Crystals that contain lithium: computed volume per atom, formation energy and band gap

For 11 crystals that contain lithium we compute the volume per atom, formation energy and band gap with SCAN in GPAW 26.7.0. The table gives the values. We compute the mean atomic mass from the formula rather than from the simulations.

| crystal | structure | volume per atom (Å³) | formation energy (eV/atom) | mean atomic mass (u) | band gap (eV) |
|---|---|---|---|---|---|
| LiF | rock salt | 8.071 | -3.15 | 13.0 | 10.07 |
| LiCl | CsCl type | 17.356 | -1.80 | 21.2 | 5.27 |
| LiI | rock salt | 27.283 | -1.49 | 66.9 | 5.01 |
| Li2Se | antifluorite | 17.951 | -1.42 | 31.0 | 3.46 |
| LiSrH3 | cubic perovskite | 10.886 | -0.61 | 19.5 | 2.41 |
| LiScS2 | R-3m | 17.891 | -2.08 | 29.0 | 1.94 |
| Li3As | P6_3/mmc | 16.029 | -0.80 | 23.9 | 1.03 |
| Li3Bi | P6_3/mmc | 21.096 | -0.58 | 57.4 | 0.66 |
| LiMgSn | half-Heusler | 21.598 | -0.12 | 50.0 | 0.00 |
| SrLi2Ga2 | I4/mmm | 21.967 | -0.33 | 48.2 | 0.00 |
| LiInGe | half-Heusler | 20.816 | -0.31 | 64.8 | 0.00 |

The volume per atom spans from 8.071 Å³ for LiF to 27.283 Å³ for LiI. The volume per atom and the mean atomic mass tend to move together: where the volume per atom is larger, the mean atomic mass is usually higher too. A case that does not fit is the comparison of SrLi2Ga2 (volume per atom 21.967 Å³, mean atomic mass 48.2 u) with LiInGe (volume per atom 20.816 Å³, mean atomic mass 64.8 u), where the larger volume per atom is accompanied by a lower mean atomic mass.